Maximum atomic spin moments across crystals of three elements

For 15 crystals of three elements, the maximum atomic spin moments were calculated with PBEsol, using GPAW 26.7.0. The results are collected in the table that follows. The crystal structures used here had previously been relaxed with LDA. Unlike the other columns, the mean atomic mass was not calculated but derived from each formula.

```
crystal	structure	mean atomic mass (u)	max. spin moment of an atom (μB)
FeHSe2	Pnnm	54	0.6
MnCoSi	Pnma	47	2.3
ZnCoO2	P3m1	39	2.3
MnZnTe2	Pnnm	94	3.0
Mn2P2O7	C2/m	26	4.4
CoPtIr	P3m1	149	1.5
LiFeF3	Cmc2_1	24	3.5
CoIrRu	P3m1	117	1.2
MgMn2S4	spinel	37	2.0
Ce2SnS5	Pbam	70	0.6
TiClF	P6_3/mmc	34	0.6
Fe2Pd9Pt	P4/mmm	105	3.2
Cs2MnS2	Ibam	77	4.0
MgMn2Se4	spinel	64	2.3
NbCrN2	R-3m	43	1.8
```

Those 6 crystals that contain manganese average 3.0 μB in maximum atomic spin moment, while the remaining ones average 1.7 μB. Within this set, maximum atomic spin moment and mean atomic mass vary without an evident link.